The table below lists the mean nearest-neighbour distance, formation energy and lattice parameter c of 8 crystals of space group R3, all calculated with optPBE-vdW in VASP 6.6.1.

| crystal | mean nearest-neighbour distance (Å) | formation energy (eV/atom) | c (Å) |
|---|---|---|---|
| Hf3SeS5 | 2.57 | -1.6965 | 18.2572 |
| Mg2GeSnO6 | 1.98 | -2.3085 | 13.9946 |
| Sn3SeS5 | 2.63 | -0.4761 | 18.3416 |
| SnPb3O6 | 2.17 | -1.3716 | 18.1194 |
| Zr3SeS5 | 2.60 | -1.6844 | 18.2039 |
| Nb3SeS5 | 2.50 | -1.1246 | 18.4093 |
| SiBPN4 | 1.50 | -0.8658 | 13.6378 |
| Ti3SeS5 | 2.45 | -1.4275 | 17.8569 |

There is a rough trend that the mean nearest-neighbour distance is larger where the lattice parameter c is larger. Nb3SeS5 and Zr3SeS5 go the other way. Although the lattice parameter c of Nb3SeS5 (18.4093 Å) is larger than that of Zr3SeS5 (18.2039 Å), the mean nearest-neighbour distance of Nb3SeS5 (2.50 Å) is smaller than that of Zr3SeS5 (2.60 Å). Replacing one element by the next one down its group does not shift the mean nearest-neighbour distance consistently (Ti3SeS5 2.45 Å, Zr3SeS5 2.60 Å, Hf3SeS5 2.57 Å).